Calculated lattice parameter a and Debye temperature of 10 crystals of space group P2/m that contain tellurium. Method MACE-MPA-0, program MACE. Mean atomic mass comes from the formula alone.

| crystal | mean atomic mass (u) | a (Å) | elastic Debye temperature (K) |
|---|---|---|---|
| Co3NiTe4 | 93.2 | 5.3279 | 289.74 |
| Ge4Te2SeS | 82.1 | 7.0204 | 274.98 |
| Zn4Te2SeS | 78.5 | 6.6920 | 250.85 |
| Co3CuTe4 | 93.8 | 5.3859 | 250.64 |
| Sn4Te2SeS | 105.1 | 7.5079 | 199.12 |
| Pb4TeSeS2 | 137.4 | 7.6130 | 180.85 |
| HfWTe2Se2 | 129.2 | 6.1920 | 160.40 |
| Pb4TeSeSO | 135.4 | 7.4261 | 151.67 |
| ZnSnPb2Te4 | 138.6 | 7.7042 | 146.74 |
| HgSnPb2Te4 | 155.5 | 7.8581 | 125.87 |

Mostly, a crystal with a higher mean atomic mass has a lower Debye temperature. For Co3NiTe4 the mean atomic mass is higher than for Zn4Te2SeS (93.2 u, 78.5 u), but the Debye temperature is higher (289.74 K, 250.85 K).